The mean nearest-neighbour distance and surface energy shown below were computed for 10 films with (100) faces using PBE+D3(BJ) in CP2K.

```
crystal	crystal structure	film	mean nearest-neighbour distance (Å)	surface energy (J/m²)
CsGaS2(100)	C2/c	10.7 Å	2.582	0.3
In5SbAs2P2(100)	Imm2	8.7 Å	2.613	0.6
AlInO3(100)	C2/m	12.8 Å	1.855	0.7
LaBiSe2O(100)	P4/nmm	8.2 Å	2.541	0.7
Zn3SO2(100)	Imm2	6.9 Å	1.990	0.8
CaAg(100)	Cmcm	6.2 Å	2.993	0.9
SrSi(100)	Cmcm	7.2 Å	2.819	1.2
GeO2(100)	rutile	8.8 Å	1.878	1.2
GeSnO4(100)	P-42_1m	9.2 Å	1.920	1.2
SnO2(100)	rutile	9.7 Å	2.065	1.4
```

The surface energy ranges from 0.3 J/m² for CsGaS2(100) to 1.4 J/m² for SnO2(100). Knowing the mean nearest-neighbour distance of a crystal in this set says little about its surface energy. A similar mean nearest-neighbour distance does not guarantee a similar surface energy. For AlInO3(100) and GeO2(100), the mean nearest-neighbour distances are 1.855 Å and 1.878 Å, while the surface energies are 0.7 J/m² and 1.2 J/m².